# Antimony-doped crystals: distance to the site's neighbours, maximum gap near the Fermi level and change in volume per atom

Calculated values (rev-vdW-DF2, CP2K) of the distance to the site's neighbours, maximum gap near the Fermi level and change in volume per atom are listed for 6 antimony-doped crystals.

| crystal | crystal structure | defect | mean distance to neighbours (Å) | max. gap near the Fermi level (eV) | change in volume (%) |
|---|---|---|---|---|---|
| SiC | P6_3mc | Sb-doped, cell of 32 atoms | 2.089 | 2.06 | 3.3 |
| HfSn3O8 | C222 | Sb-doped, cell of 48 atoms | 2.121 | 1.63 | 0.9 |
| Si7Ge3 | R3m | Sb-doped, cell of 30 atoms | 2.621 | 0.43 | 1.5 |
| Pb3TeSeS | P3m1 | Sb-doped, cell of 24 atoms | 3.192 | 0.25 | -1.0 |
| HfSeS | P-3m1 | Sb-doped, cell of 24 atoms | 2.762 | 0.22 | 2.1 |
| SiGe | Pmma | Sb-doped, cell of 32 atoms | 2.649 | 0.22 | 2.1 |

The distance to the site's neighbours tends to be smaller where the maximum gap near the Fermi level is larger. This does not hold for Sb-doped Pb3TeSeS and Sb-doped SiGe. The maximum gap near the Fermi level of Sb-doped Pb3TeSeS, 0.25 eV, exceeds the 0.22 eV of Sb-doped SiGe, but the distance to the site's neighbours of Sb-doped Pb3TeSeS is larger: 3.192 Å against 2.649 Å.